### Crystals of three elements: maximum zone-centre phonon frequency without LO shift and volume per atom

The maximum zone-centre phonon frequency without LO shift and volume per atom shown here for 6 crystals of three elements are calculated values. GPAW was used, with r2SCAN+D3(BJ) as the method. Unlike the other columns, the mean atomic mass follows directly from the formula.

| crystal | max. phonon at Γ, no LO shift (cm⁻¹) | mean atomic mass (u) | volume per atom (Å³) |
|---|---|---|---|
| SnPbBr6 (P312) | 203.84 | 100.67 | 35.9 |
| Ga2TeSe (P6_3mc) | 302.06 | 86.50 | 27.4 |
| LiInS2 (P3m1) | 425.30 | 46.47 | 22.4 |
| SiGe2C (P-6m2) | 506.12 | 46.34 | 21.9 |
| Na4SeS (P4/mmm) | 251.64 | 33.83 | 23.9 |
| BPS4 (I222) | 741.17 | 28.34 | 21.6 |

Of all crystals in the table, BPS4 has the smallest volume per atom (21.6 Å³) and SnPbBr6 the largest (35.9 Å³). Crystals with a higher maximum zone-centre phonon frequency without LO shift tend to have a smaller volume per atom.

Ga2TeSe and Na4SeS go against this. Although the maximum zone-centre phonon frequency without LO shift of Ga2TeSe (302.06 cm⁻¹) is higher than that of Na4SeS (251.64 cm⁻¹), a larger volume per atom is obtained for Ga2TeSe: 27.4 Å³ against 23.9 Å³. The 3 crystals that contain sulfur have a mean volume per atom of 22.6 Å³, the others one of 28.4 Å³.